For 8 crystals that contain gallium, the band gap and effective electron mass were calculated with PBE+D3 in CP2K. The results follow. The structures used here are those obtained by relaxation with PBEsol. Unlike the other columns, the mean atomic mass requires no calculation, only the formula.

```
crystal,band gap (eV),mean atomic mass (u),electron mass (mₑ)
AlGa4As5 (Imm2),0.6,68.0,0.04
AlGaIn2S6 (R3),0.9,51.9,0.11
Ga2O3 (R-3c),2.7,37.5,0.23
AlGaIn2O6 (P-6m2),1.9,42.2,0.24
Al2GaInN4 (P4/mmm),1.1,36.8,0.27
Al5GaN6 (P31m),3.8,24.1,0.29
Al4Ga3InAs2P6 (Pm),1.3,48.0,0.30
La4AlGa3O12 (R-3),4.2,49.2,0.54
```

The largest band gap in the table belongs to La4AlGa3O12 (4.2 eV), the smallest to AlGa4As5 (0.6 eV). Crystals with a larger effective electron mass tend to have a larger band gap as well. An exception is Al2GaInN4. With a larger effective electron mass than Ga2O3 (0.27 mₑ and 0.23 mₑ), it has the smaller band gap (1.1 eV and 2.7 eV).